# Formation energy, density and volume per atom of crystals that contain germanium

This table holds calculated formation energy, density and volume per atom for 7 crystals that contain germanium. The method was PBEsol, run in GPAW 26.7.0. Mean atomic mass comes from the chemical formula alone. No calculation was needed for it.

| crystal | formation energy (eV/atom) | mean atomic mass (u) | density (g/cm³) | volume per atom (Å³) |
|---|---|---|---|---|
| GeSnPb6 (Amm2) | 0.10 | 179.32 | 10.1 | 29.386 |
| Si3Ge5 (P3m1) | 0.02 | 55.93 | 4.3 | 21.776 |
| CsGe (Cmcm) | -0.12 | 102.77 | 4.5 | 38.301 |
| MnFeGe4 (I422) | -0.16 | 66.88 | 8.0 | 13.962 |
| Ni2RuGe6 (P-3m1) | -0.20 | 72.69 | 7.7 | 15.675 |
| Pt6SiGe3 (C2/m) | -0.51 | 141.65 | 15.0 | 15.666 |
| Ti2SiGe (C2/m) | -0.58 | 49.11 | 5.5 | 14.907 |

On the whole, a crystal with a larger volume per atom also has a higher formation energy. This is a tendency, not a law. Pt6SiGe3 and MnFeGe4 break the pattern. With 15.666 Å³ against 13.962 Å³, Pt6SiGe3 has the larger volume per atom. Its formation energy of -0.51 eV/atom is lower than the -0.16 eV/atom of MnFeGe4. Of all the crystals here, CsGe has the largest volume per atom: 38.301 Å³. At the other end sits MnFeGe4, with 13.962 Å³. Ni2RuGe6 and Pt6SiGe3 have almost the same volume per atom: 15.675 Å³ and 15.666 Å³. Their formation energy differs clearly, -0.20 eV/atom against -0.51 eV/atom.